Table of calculated mean nearest-neighbour distance and minimum direct gap for crystals of two elements

Calculations with CP2K at the LDA level yielded the mean nearest-neighbour distance and minimum direct gap reported below for 9 crystals of two elements. Unlike the other columns, the mean atomic mass was obtained from the formula rather than from the calculations.

| crystal | mean nearest-neighbour distance (Å) | mean atomic mass (u) | minimum direct gap (eV) |
|---|---|---|---|
| V2O5 (P2_1/m) | 1.689 | 25.98 | 1.688 |
| MgCl2 (Cmcm) | 2.410 | 31.74 | 3.326 |
| SiGe4 (I-4m2) | 2.397 | 63.72 | 0.340 |
| In2S3 (R-3c) | 2.540 | 65.16 | 0.603 |
| SiO2 (rutile) | 1.753 | 20.03 | 5.681 |
| MgS2 (P6_3/mmc) | 2.247 | 29.48 | 0.986 |
| CdSe2 (Pa-3) | 2.509 | 90.12 | 0.683 |
| ZnTe (P6_422) | 2.648 | 96.49 | 0.575 |
| Si3Ge2 (R-3m) | 2.359 | 45.90 | 1.059 |

A smaller minimum direct gap is mostly found in crystals whose mean atomic mass is higher. This trend does not hold for every pair, however. Of CdSe2 and SiGe4, CdSe2 has the higher mean atomic mass (90.12 u against 63.72 u), yet its minimum direct gap (0.683 eV) is larger than that of SiGe4 (0.340 eV).